Computed volume per atom, longitudinal speed of sound and elastic constant C44 across crystals of space group I-42d

Table of volume per atom, longitudinal speed of sound and elastic constant C44, calculated with PET-MAD-S 1.6 in UPET 0.3.1, covering 8 crystals of space group I-42d.

\begin{tabular}{lrrr}
\hline
crystal & volume per atom (Å³) & longitudinal speed of sound (km/s) & C44 (GPa) \\
\hline
CuSbN2 & 13.2 & 5.389 & 60.0 \\
NaSbN2 & 15.6 & 4.984 & 57.8 \\
CdSiAs2 & 24.0 & 4.660 & 45.9 \\
CdGeAs2 & 25.3 & 4.284 & 39.0 \\
CdSnP2 & 25.5 & 4.489 & 36.8 \\
CdSnAs2 & 28.4 & 3.859 & 30.5 \\
CdPbAs2 & 29.9 & 3.407 & 27.1 \\
CdSnSb2 & 34.9 & 3.463 & 25.3 \\
\hline
\end{tabular}

CuSbN2 has the highest elastic constant C44, at 60.0 GPa. CdSnSb2 has the lowest, at 25.3 GPa. Ranking the crystals by elastic constant C44 gives the ranking by volume per atom turned upside down, with no crystal out of place. The elastic constant C44 goes down steadily as one element is swapped for the next down its group (CdSnP2 36.8 GPa, CdSnAs2 30.5 GPa, CdSnSb2 25.3 GPa). Averaged over the 3 crystals that contain tin, the elastic constant C44 is 30.9 GPa. The remaining crystals average 46.0 GPa.